We calculated the band gaps of 10 crystals that contain nitrogen with HSE03, using the unnamed code. The results are listed below. Before the calculations, each structure was relaxed using rVV10. No calculation is needed for the mean atomic mass, since the formula determines it.

\begin{tabular}{lrrr}
\hline
crystal & structure & mean atomic mass (u) & band gap (eV) \\
\hline
BN & P6\_3/mmc & 12.4 & 4.65 \\
BN & Fmm2 & 12.4 & 4.46 \\
AlB5N6 & P-62m & 13.8 & 4.86 \\
AlBN2 & Amm2 & 16.5 & 3.60 \\
GaB3P2N2 & Pmm2 & 24.0 & 1.00 \\
Al2PN & P-6m2 & 24.7 & 0.45 \\
GaB3As2N2 & Pmm2 & 35.0 & 0.61 \\
BSbN2 & Amm2 & 40.1 & 0.00 \\
Ga2PN & P-6m2 & 46.1 & 0.00 \\
GaB3Sb2N2 & Pmm2 & 46.7 & 0.00 \\
\hline
\end{tabular}

In the series GaB3P2N2 1.00 eV, GaB3As2N2 0.61 eV, GaB3Sb2N2 0.00 eV, one element moves down its group and the band gap falls at each step. Crystals with a larger band gap mostly have a lower mean atomic mass.

The tendency does not hold for AlB5N6 and BN (Fmm2). Although AlB5N6 has a larger band gap (4.86 eV against 4.46 eV), its mean atomic mass of 13.8 u is higher than the 12.4 u of BN (Fmm2). Averaged over the 4 crystals that contain gallium, the band gap is 0.40 eV. For the rest it is 3.00 eV.